**Crystals that contain indium: minimum optical phonon frequency and elastic constant C33**

The table below lists the minimum optical phonon frequency and elastic constant C33 of 10 crystals that contain indium, all calculated with PET-MAD-S 1.6 in UPET.

```
crystal,structure,min. optical phonon at Γ (cm⁻¹),C33 (GPa)
YScInN3,P3m1,112,351.9
InTlPN,R3m,51,162.1
Al2InBAs4,R3m,46,163.7
InAgAu3,P3m1,45,132.8
In2TeS2,I4/mmm,44,72.0
Ga2InSbP2,P3m1,40,131.7
RbSrInP2,P-4m2,40,31.5
In5TlBi6,P-4m2,22,28.4
LiInC12,P6/mmm,-31,41.1
K2InAs,P6_3/mmc,-64,38.0
```

Looking down the elastic constant C33 column, the largest value belongs to YScInN3 (351.9 GPa) and the smallest to In5TlBi6 (28.4 GPa). As a rule, the minimum optical phonon frequency and the elastic constant C33 rise together here, although the rule need not hold for every pair.

A case that runs against it is RbSrInP2, whose minimum optical phonon frequency of 40 cm⁻¹ exceeds the −31 cm⁻¹ of LiInC12, while its elastic constant C33 of 31.5 GPa is lower than the value for LiInC12, 41.1 GPa. We see the same departure from the trend for In5TlBi6 and K2InAs. Although In5TlBi6 has a higher minimum optical phonon frequency than K2InAs (22 cm⁻¹ versus −64 cm⁻¹), its elastic constant C33 (28.4 GPa) is lower than that of K2InAs (38.0 GPa).

The table reports imaginary phonon frequencies as negative numbers. When such a negative frequency appears, we conclude that the structure, as set up here, is not stable.